**Computed shear modulus and density for crystals that contain nickel**

We calculate the shear modulus and density of 13 crystals that contain nickel with SevenNet-0, using SevenNet 0.13.0, and collect the results in the table below.

```
crystal             shear modulus (GPa)  density (g/cm³)
Co2NiRh3 (R32)                     63.1             10.6
Ti2NiSe2S2 (C2/m)                  36.7              5.2
Ni3Sn2Sb2 (C2/m)                   13.4              8.4
Ti2ZnNiO6 (R3)                     52.6              5.0
VNi4Si10 (R-3m)                    24.2              4.6
Hf2CoNi3Si4 (C222)                 41.9              8.6
MnCo3Ni2Pt2 (C2/m)                 63.9             12.3
CoNiCuRh (C2)                      59.9              9.7
MnCoNiPt (Imma)                    68.1             12.2
LaCeNi5Cu5 (Amm2)                  38.5              8.4
Co3NiIr2 (C2/m)                    69.8             14.1
In8NiAg3 (P422)                     2.7              8.1
Fe3CoNi2 (C2/m)                    48.8              8.4
```

With 69.8 GPa, Co3NiIr2 tops the table in shear modulus, and In8NiAg3 comes last with 2.7 GPa. The shear modulus mostly increases along with the density: a higher density usually comes with a higher shear modulus. Ni3Sn2Sb2 departs from this trend: its density is higher than that of Ti2ZnNiO6 (8.4 g/cm³ against 5.0 g/cm³), yet its shear modulus is lower (13.4 GPa against 52.6 GPa). In8NiAg3 also departs from the trend. It has the higher density (8.1 g/cm³ against 4.6 g/cm³ for VNi4Si10), yet its shear modulus is lower (2.7 GPa against 24.2 GPa). Separating the 7 crystals that contain cobalt from the rest gives mean values of shear modulus of 59.4 GPa and 28.0 GPa, respectively.